**Density of states near the Fermi level and net spin moment per atom of crystals of three elements**

The table below lists the density of states near the Fermi level and net spin moment per atom of 10 crystals of three elements, calculated with PBEsol in GPAW 26.7.0. The crystal structures used here had been relaxed beforehand with PBE. The mean atomic mass depends only on the formula, so it is not a result of the calculations.

| crystal | structure | DOS within 0.2 eV of the Fermi level (states/eV per atom) | mean atomic mass (u) | net moment per atom (μB) |
|---|---|---|---|---|
| NiCu2Ir | P3m1 | 1.124 | 94.50 | 0.2 |
| Hf2TiSe6 | Immm | 0.545 | 97.63 | 0.1 |
| Fe5Pt2Ru | Cmmm | 1.394 | 96.31 | 1.6 |
| Mn3GaC | Pm-3m | 0.744 | 49.31 | 0.8 |
| VMnN2 | R-3m | 0.720 | 33.47 | 0.8 |
| Fe5Pt2Os | Cmmm | 1.220 | 107.45 | 1.4 |
| Fe2CoPd | P-6m2 | 1.267 | 69.26 | 1.8 |
| TaCo2Cu | P4/mmm | 0.663 | 90.59 | 0.0 |
| CaOsS3 | cubic perovskite | 1.053 | 65.30 | 0.3 |
| NaCrN2 | I-42d | 0.525 | 25.75 | 0.2 |

Fe2CoPd has the largest net spin moment per atom in the set, at 1.8 μB, while the smallest net spin moment per atom belongs to TaCo2Cu, at 0.0 μB. Crystals with a higher density of states near the Fermi level tend to have a larger net spin moment per atom as well, though not without exceptions. The trend has exceptions. NiCu2Ir has a higher density of states near the Fermi level than VMnN2 (1.124 states/eV per atom against 0.720 states/eV per atom), yet its net spin moment per atom, 0.2 μB, is smaller than that of VMnN2, 0.8 μB.